## The effective electron mass and band gap of crystals of space group R3

For 10 crystals of space group R3, we collect here the effective electron mass and band gap as calculated with LDA using SIESTA. All calculations start from structures that had already been relaxed with r2SCAN. The mean atomic mass is included for reference. It follows from the formula and is not an outcome of the calculations.

| crystal | electron mass (mₑ) | band gap (eV) | mean atomic mass (u) |
|---|---|---|---|
| Zr3Sn3N8 | 0.3 | 1.059 | 53.0 |
| Si5SnC6 | 0.4 | 2.281 | 27.6 |
| Sc2GaInO6 | 0.4 | 3.193 | 37.0 |
| Sc2AlBiO6 | 0.9 | 2.535 | 42.2 |
| Sc2AlInO6 | 0.5 | 3.842 | 32.8 |
| ZnCdGe2O6 | 0.2 | 1.230 | 41.9 |
| Zr3Si3N8 | 1.0 | 2.309 | 33.6 |
| AlFe2BiO6 | 1.6 | 0.353 | 44.4 |
| AlGa3O6 | 0.3 | 3.301 | 33.2 |
| LiSn2BiO6 | 0.9 | 1.921 | 54.9 |

The largest effective electron mass in the table belongs to AlFe2BiO6 (1.6 mₑ), and the smallest to ZnCdGe2O6 (0.2 mₑ). Knowing the effective electron mass of a crystal here tells us little about its mean atomic mass.